Densities of states at the Fermi level for crystals that contain cobalt

Set: 11 crystals that contain cobalt. Quantities: densities of states at the Fermi level. Source: PBEsol calculations in CP2K. The mean atomic mass is not a calculated result. It follows from the formula.

```
crystal      structure  DOS at the Fermi level (states/eV per atom)  mean atomic mass (u)
Ta4CoRu         P4/mmm                                          1.0                   147
CoIr3Sn4            R3                                          0.2                   139
Ga2CoRu         P4/mmm                                          0.5                    75
Hf2CoNi3Si4         Cm                                          0.7                    70
V4CoRu          P4/mmm                                          1.6                    61
CoPtRuSi6         I4mm                                          0.4                    58
CoIrRuSi6         I4mm                                          0.4                    58
Fe2CoNi         P4/mmm                                          1.2                    57
Ti3Co3SiGe2      P-62m                                          1.0                    55
CoRuSi4         P4/mmm                                          0.4                    45
CoNiRuSi6         I4mm                                          0.3                    43
```

Plotted against the mean atomic mass, the density of states at the Fermi level shows no clear pattern. The density of states at the Fermi level is highest for V4CoRu and lowest for CoIr3Sn4. The two values are 1.6 states/eV per atom and 0.2 states/eV per atom. Mean atomic mass: 58 u for CoIrRuSi6, 57 u for Fe2CoNi. Density of states at the Fermi level: 0.4 states/eV per atom and 1.2 states/eV per atom. Close in the first, clearly apart in the second.